The table lists the electron affinity, ionisation energy and band gap of 7 films with (100) faces, calculated with AM05 in SIESTA. All crystal structures were relaxed beforehand with PBEsol.

| crystal | crystal structure | film | electron affinity (eV) | ionisation energy (eV) | band gap (eV) |
|---|---|---|---|---|---|
| MgGeN2(100) | Pna2_1 | 11.0 Å | 3.17 | 4.590 | 1.42 |
| HfTiO4(100) | P2_1 | 4.9 Å | 4.50 | 7.217 | 2.72 |
| MgSiN2(100) | Pna2_1 | 10.6 Å | 2.28 | 4.561 | 2.28 |
| In5BiSb4(100) | Imm2 | 4.7 Å | 3.42 | 4.556 | 1.13 |
| SiGe(100) | C2/c | 9.6 Å, H-capped | 3.36 | 4.504 | 1.14 |
| HfO2(100) | P4_2/nmc | 3.6 Å | 2.07 | 5.981 | 3.91 |
| MgZn2S3(100) | I-4m2 | 3.8 Å | 2.87 | 6.295 | 3.43 |

- With some exceptions, the crystals with a larger band gap are also those with a higher ionisation energy.
- One deviation concerns HfO2(100) and HfTiO4(100): with 3.91 eV against 2.72 eV, HfO2(100) has the larger band gap, yet its ionisation energy, 5.981 eV, is lower than the 7.217 eV of HfTiO4(100).
- Among the listed crystals, the band gap is largest for HfO2(100) (3.91 eV) and smallest for In5BiSb4(100) (1.13 eV).